**Table of minimum direct gaps for crystals that contain potassium**

The table lists the minimum direct gaps of 19 crystals that contain potassium, calculated with LDA in FLEUR MaX-R8.1. These calculations start from structures that had already been relaxed with PBEsol. The mean atomic mass given for each crystal follows from its formula alone.

```
crystal           structure  mean atomic mass (u)  minimum direct gap (eV)
K2NaAlF6              Fm-3m                    24                    6.812
K2NaRhF6              Fm-3m                    32                    1.873
K2NaInF6              Fm-3m                    33                    5.214
KNbO3                   R3m                    36                    2.978
KCl               rock salt                    37                    4.813
KSnF3      cubic perovskite                    43                    1.480
K2TaNbO6              Fm-3m                    45                    1.754
K2TaNbO6             P4/mmm                    45                    1.935
K4SnS4                P-43m                    45                    1.767
K2PtCl6               Fm-3m                    54                    1.608
KLiTe                P4/nmm                    58                    2.347
K2SnSe3                 P-1                    72                    1.478
K2SnBr6               Fm-3m                    75                    0.893
K3BaSe2I             P4/mmm                    77                    0.826
KI                rock salt                    83                    3.676
K2Ag2TeSe              P4mm                    83                    0.394
KPt2S3                 R-3m                    88                    1.150
KPbBr3     cubic perovskite                    97                    1.389
KHgTe                  C2/m                   122                    0.463
```

As a rule, though not always, a larger minimum direct gap comes with a lower mean atomic mass. KI does not follow this pattern: its minimum direct gap is larger than that of KSnF3 (3.676 eV against 1.480 eV), yet its mean atomic mass is higher (83 u against 43 u). Of the crystals listed, K2NaAlF6 has the largest minimum direct gap (6.812 eV) and K2Ag2TeSe the smallest (0.394 eV). Among the 3 crystals that contain sodium, the minimum direct gap averages 4.633 eV. Among the remaining crystals it averages 1.809 eV.